**Results of a calculation of minimum optical phonon frequency, formation energy and volume per atom for crystals that contain molybdenum**

The table below lists the minimum optical phonon frequency, formation energy and volume per atom of 8 crystals that contain molybdenum, all of which were calculated with PET-MAD-S 1.6 in UPET.

| crystal | structure | min. optical phonon at Γ (cm⁻¹) | formation energy (eV/atom) | volume per atom (Å³) |
|---|---|---|---|---|
| ZrNbMo2N4 | Cmmm | -345.5 | -0.8219 | 10.789 |
| TaNbMo2Si4 | Pmmm | -118.7 | -0.1017 | 15.010 |
| TaMo5 | P2/m | 103.1 | -0.0560 | 16.087 |
| TaMo2CN2 | P3m1 | 126.7 | -0.5886 | 10.492 |
| Ti3Mo5N8 | Pmm2 | 128.6 | -1.0382 | 9.929 |
| ZrNbMo2 | P2/m | 131.3 | 0.0501 | 17.709 |
| TaMo2N3 | R32 | 168.1 | -0.7326 | 10.340 |
| MoSiGe | I4mm | 198.7 | -0.2550 | 14.116 |

Comparing the volume per atom with the minimum optical phonon frequency, we find no consistent pattern in these data. Of all the crystals listed, MoSiGe shows the highest minimum optical phonon frequency (198.7 cm⁻¹) and ZrNbMo2N4 the lowest (-345.5 cm⁻¹). The phonon frequencies are listed in the table below, and any negative value in it is to be read as an imaginary frequency. An imaginary frequency indicates that the structure, as computed, is not stable in this form.